**Calculated bulk modulus, shear modulus and maximum zone-centre phonon frequency without LO shift for crystals of space group C2/m that contain oxygen**

Here you will find calculated values of the bulk modulus, shear modulus and maximum zone-centre phonon frequency without LO shift for 10 crystals of space group C2/m that contain oxygen. The calculations were done with SevenNet-l3i5 in SevenNet 0.13.0. Please keep in mind that the mean atomic mass follows from the formula alone and did not come out of the calculations.

```
crystal      bulk modulus (GPa)  shear modulus (GPa)  mean atomic mass (u)  max. phonon at Γ, no LO shift (cm⁻¹)
Li2Al3CuO6                 87.5                   47                  21.2                                 715.8
Li2MgGeO4                 109.9                   54                  21.9                                 596.2
Li2Al3AgO6                133.9                   35                  24.9                                 679.1
AlInO3                    139.0                   61                  38.0                                 766.3
Li3La2YO6                  87.3                   24                  40.3                                 842.2
Sr4NbSbO8                  80.5                   40                  49.5                                 604.8
EuGaO3                    116.6                   42                  53.9                                 587.8
Sr2BiSbO6                 123.3                   42                  60.2                                 658.4
LaInAu2O4                  99.5                   21                  89.0                                 600.4
Ba2Bi2Se3O2                28.6                   16                 106.8                                 513.8
```

- The highest shear modulus in the table belongs to AlInO3, at 61 GPa. The lowest belongs to Ba2Bi2Se3O2, at 16 GPa.
- As a general tendency, the shear modulus is lower where the mean atomic mass is higher.
- Compare Sr2BiSbO6 with Li3La2YO6. Although Sr2BiSbO6 has the higher mean atomic mass (60.2 u, against 40.3 u for Li3La2YO6), its shear modulus of 42 GPa is higher than the 24 GPa of Li3La2YO6.
- The mean shear modulus is 48 GPa for the 3 crystals that contain aluminium and 34 GPa for all the others.

Not every crystal here is known to be makeable. Calculations like these cannot settle that, and some of the crystals exist only on paper.